# Change in volume per atom and maximum gap near the Fermi level of point defects in crystals that contain aluminium

Here you will find 9 point defects in crystals that contain aluminium, each with its change in volume per atom and maximum gap near the Fermi level as calculated in VASP at the r2SCAN level.

| crystal | crystal structure | defect | change in volume (%) | max. gap near the Fermi level (eV) |
|---|---|---|---|---|
| AlGaIn2As4 | P-42m | Ge-doped, cell of 32 atoms | -0.3 | 0.5 |
| AlGa3SbAs3 | Pmm2 | Si-doped, cell of 32 atoms | -0.2 | 0.6 |
| Ga3AlAs4 | Pmm2 | Si-doped, cell of 32 atoms | 0.2 | 1.2 |
| AlInCdO4 | Imma | N-doped, cell of 28 atoms | 0.4 | 0.4 |
| YAlO3 | R-3c | 8.33% N | 1.1 | 3.5 |
| RbKAl2Ge2O8 | P3 | 4.17% H | 1.4 | 3.0 |
| ScAl2InS6 | R3 | 12.5% Hg | 2.0 | 2.0 |
| Cs2Al2As2O7 | Imm2 | Cl-doped, cell of 26 atoms | 5.7 | 3.7 |
| Al3GaO6 | R3 | 16.7% Sn | 6.4 | 2.6 |

A larger maximum gap near the Fermi level tends to come with a larger change in volume per atom in this table. It does not hold for Si-doped AlGa3SbAs3 and N-doped AlInCdO4. Here the crystal with the larger maximum gap near the Fermi level, Si-doped AlGa3SbAs3 (0.6 eV against 0.4 eV), is also the one whose change in volume per atom is smaller (-0.2 % against 0.4 %). Averaged over the 5 crystals that contain oxygen, the change in volume per atom is 3.0 %. For the rest it is 0.4 %.